For 10 crystals of space group P6_3/mmc I ran RPBE calculations in SIESTA to get the volume per atom, density and formation energy. The values are in the table. Mean atomic masses follow from the formulas alone.

| crystal | volume per atom (Å³) | mean atomic mass (u) | density (g/cm³) | formation energy (eV/atom) |
|---|---|---|---|---|
| NbMoN2 | 10.7 | 54.22 | 8.428 | -0.794 |
| RbBa3 | 63.3 | 124.36 | 3.262 | 0.235 |
| Mg3Cd | 22.5 | 46.33 | 3.412 | -0.083 |
| TaMn2 | 13.4 | 96.94 | 12.009 | -0.193 |
| TaMoN2 | 10.7 | 76.23 | 11.846 | -0.791 |
| Hf2SN2 | 14.6 | 83.41 | 9.465 | -1.812 |
| TiP | 15.9 | 39.42 | 4.117 | -1.188 |
| HfP | 18.4 | 104.73 | 9.472 | -1.291 |
| KBa3 | 60.8 | 112.77 | 3.079 | 0.208 |
| ZrP | 19.0 | 61.10 | 5.351 | -1.413 |

The density of TaMn2, 12.009 g/cm³, is the highest density here, while that of KBa3, 3.079 g/cm³, is the lowest density. The volume per atom and the density tend to move in opposite directions in this table, although a few rows break the pattern. HfP and NbMoN2 do not fit the trend: volume per atom 18.4 Å³ against 10.7 Å³, yet density 9.472 g/cm³ against 8.428 g/cm³, so the density of HfP is higher. Why is HfP denser than NbMoN2 despite the larger volume per atom? Its mean atomic mass is higher: 104.73 u compared with 54.22 u. That accounts for it. The 3 crystals that contain nitrogen have a mean density of 9.913 g/cm³, the others one of 5.815 g/cm³. I followed one element down its group: TiP 4.117 g/cm³, ZrP 5.351 g/cm³, HfP 9.472 g/cm³. The density rises at every step.